The following table summarizes calculated density and mean nearest-neighbour distance for 11 crystals of space group C2/m. The calculations employed PBE+D3(BJ) as implemented in VASP.

| crystal | density (g/cm³) | mean nearest-neighbour distance (Å) |
|---|---|---|
| CdAsTe3 | 6.1 | 2.652 |
| Ga2Te2Se | 6.0 | 2.599 |
| ZnCd2Cl6 | 3.9 | 2.551 |
| CaZnBr4 | 4.1 | 2.694 |
| Bi4TeSe2 | 8.6 | 2.993 |
| ScSbS3 | 4.2 | 2.554 |
| Zr2HfTaSe8 | 7.0 | 2.647 |
| Bi4TeS5 | 6.9 | 2.801 |
| YCl3 | 2.7 | 2.641 |
| ScAuCl4 | 4.1 | 2.524 |
| ZrTiPTe2 | 6.3 | 2.642 |

With some exceptions, the crystals with a higher density also show a larger mean nearest-neighbour distance. One departure from the trend concerns ZrTiPTe2 and CaZnBr4: the density of ZrTiPTe2 is higher (6.3 g/cm³ versus 4.1 g/cm³), yet its mean nearest-neighbour distance (2.642 Å) is smaller than that of CaZnBr4 (2.694 Å). Similarly, ScAuCl4 and YCl3 depart from the trend: although the density of ScAuCl4 is higher (4.1 g/cm³ compared with 2.7 g/cm³), its mean nearest-neighbour distance is smaller (2.524 Å versus 2.641 Å). Crystals that contain chlorine, 3 in number, show a mean density of 3.6 g/cm³, whereas the others show a mean of 6.2 g/cm³.